The 11 crystals that contain arsenic in the table come with their c-axis lattice thermal conductivity at 300 K and formation energy. These are r2SCAN results from the unnamed code.

| crystal | structure | c-axis lattice thermal conductivity at 300 K (W/(m K)) | formation energy (eV/atom) |
|---|---|---|---|
| Ga4B2Sb3As3 | P3m1 | 5.05 | 0.11 |
| CdGeAs2 | I-42d | 7.64 | -0.16 |
| CdSiAs2 | I-42d | 7.44 | -0.21 |
| In2SbAs | P3m1 | 10.83 | -0.29 |
| Ga2SbAs | P3m1 | 13.19 | -0.29 |
| GaIn2SbAs2 | I-4m2 | 7.94 | -0.30 |
| In2AsP | I-42d | 41.75 | -0.38 |
| Ga4SbAsP2 | I-42m | 26.51 | -0.39 |
| GaIn2As2P | I-4m2 | 20.57 | -0.39 |
| Ga7As6P | R3m | 28.21 | -0.46 |
| Al4SbAsP2 | I-42m | 32.78 | -0.55 |

On the whole, the c-axis lattice thermal conductivity at 300 K is lower in crystals whose formation energy is higher. The tendency does not hold for In2AsP compared with Ga7As6P. In2AsP has the higher formation energy, -0.38 eV/atom against -0.46 eV/atom. Its c-axis lattice thermal conductivity at 300 K of 41.75 W/(m K) is still higher than the 28.21 W/(m K) of Ga7As6P. The 5 crystals that contain phosphorus have a mean c-axis lattice thermal conductivity at 300 K of 29.96 W/(m K). The others average 8.68 W/(m K). In2AsP has the highest c-axis lattice thermal conductivity at 300 K here (41.75 W/(m K)). Ga4B2Sb3As3 has the lowest (5.05 W/(m K)).